## Effective electron mass, effective hole mass and band gap in a set of crystals that contain hafnium

Using GPAW 26.7.0 at the LDA level, I obtained the effective electron mass, effective hole mass and band gap for 10 crystals that contain hafnium, as tabulated below. Before these calculations, I relaxed the crystal structures with a different method, r2SCAN+D3(BJ).

```
crystal           electron mass (mₑ)  hole mass (mₑ)  band gap (eV)
ZrHfSe3S (Cm)                    0.4            0.25          0.329
Hf2TiS6 (C2/m)                   0.6            0.62          0.355
HfSeS (P2/m)                     0.4            0.25          0.406
Hf3Se5S (R3)                     0.5            0.25          0.446
Hf3Se5S (P31m)                   0.5            0.30          0.450
HfSn2S6 (C2/m)                   0.8            0.59          0.464
Hf2SnS6 (C2/m)                   0.6            0.90          0.570
HfSn2SeS5 (P3m1)                 0.5            0.54          0.613
Hf3SeS5 (R3)                     0.5            0.72          0.764
ZrHfSn2S8 (Pm)                   0.7            0.70          0.834
```

As a rule, though not without exceptions, the crystals with a larger band gap are also those whose effective hole mass is larger. Compare Hf3Se5S (P31m) and Hf2TiS6. The band gap of Hf3Se5S (P31m) is larger (0.450 eV against 0.355 eV), but its effective hole mass is smaller (0.30 mₑ against 0.62 mₑ), contrary to the tendency. Among the crystals, 4 contain tin. Their mean band gap is 0.620 eV, compared with 0.458 eV for the others.